The formation energies of crystals of space group Cmcm

Here the calculated formation energies are shown for 16 crystals of space group Cmcm. The values come from PBE calculations carried out in VASP 6.6.1. Unlike the other columns, the mean atomic mass needs no calculation, since it is fixed by the formula alone.

| crystal | formation energy (eV/atom) | mean atomic mass (u) |
|---|---|---|
| Ni3Se2S | −0.18 | 61.01 |
| VAsO4 | −1.61 | 31.64 |
| CsCaYTe3 | −1.34 | 107.45 |
| Dy2TmMn2Si3 | −0.63 | 86.01 |
| Cs2NiBi2 | −0.23 | 148.49 |
| AlIn3Te4 | −0.34 | 110.23 |
| Tb2Ga9Co3 | −0.48 | 80.15 |
| Al2GaAs3 | −0.14 | 58.08 |
| LaMnSn2 | −0.36 | 107.82 |
| YGa2Fe6Ge4 | −0.27 | 65.69 |
| BaZr2PbO6 | −2.90 | 62.30 |
| La2Mn3Al9 | −0.30 | 48.96 |
| YAl4Co | −0.51 | 42.63 |
| Sr2MnAs2 | −0.67 | 76.00 |
| CsTmCoS3 | −1.56 | 76.16 |
| SrCrIn4 | −0.09 | 99.82 |

At −0.09 eV/atom, the formation energy of SrCrIn4 is the highest in this set, while BaZr2PbO6 has the lowest formation energy, −2.90 eV/atom. The values in the table do not show any clear tendency linking the formation energy with the mean atomic mass.